The table below lists the surface energy and work function of 10 films that contain silver, calculated with PBEsol in VASP.

```
crystal,crystal structure,film,surface energy (J/m²),work function (eV)
AgAu(11-20),WC type,7.2 Å,1.178,4.801
In2Ag(101),I4/mcm,6.5 Å,0.661,4.115
CoAg(11-20),WC type,5.3 Å,1.355,4.388
AgSn2(110),I4/mmm,4.6 Å,0.508,4.269
In5Ag2(001),C2/m,7.1 Å,0.538,4.210
Co3Ag(100),Pmmn,8.2 Å,1.910,4.961
CuAg(11-20),R-3m,4.1 Å,1.359,4.413
Al6Ag(11-20),R-3,11.3 Å,1.070,4.194
CoAg2Sn(100),P4/nmm,6.1 Å,1.286,4.423
KAgMo2C2(11-20),P-6m2,9.3 Å,0.998,2.731
```

Crystals with a larger work function mostly had a higher surface energy as well, though not in every case. Comparing AgSn2(110) with KAgMo2C2(11-20) gave an exception. AgSn2(110) had a larger work function, 4.269 eV against 2.731 eV, and still a surface energy that was lower, 0.508 J/m² against 0.998 J/m². The surface energy was highest for Co3Ag(100) (1.910 J/m²) and lowest for AgSn2(110) (0.508 J/m²). AgSn2(110) and Al6Ag(11-20) had nearly the same work function (4.269 eV and 4.194 eV) but clearly different surface energies (0.508 J/m² and 1.070 J/m²).